The following values of band gaps were calculated for 7 crystals that contain cadmium with LDA (VWN), using FLEUR MaX-R8.1. The calculations used structures previously relaxed with PBEsol. No calculation is involved in the mean atomic mass, which is determined by the formula.

| crystal | structure | band gap (eV) | mean atomic mass (u) |
|---|---|---|---|
| CaCdAu2 | Heusler | 0.00 | 136.61 |
| CdPbS2 | P4/mmm | 0.00 | 95.93 |
| ZnCd5BiAsP2 | Amm2 | 0.00 | 97.33 |
| Zn2CdTeSe2 | P3m1 | 0.37 | 88.12 |
| MgCdSe2 | R-3m | 0.44 | 73.66 |
| MgCd3Se2S2 | Cmm2 | 1.04 | 72.95 |
| MgCdSeS | Pmm2 | 1.46 | 61.94 |

For the 3 crystals that contain magnesium, the mean band gap is 0.98 eV. For the remaining crystals it is 0.09 eV. Where the band gap is larger, the mean atomic mass is usually lower.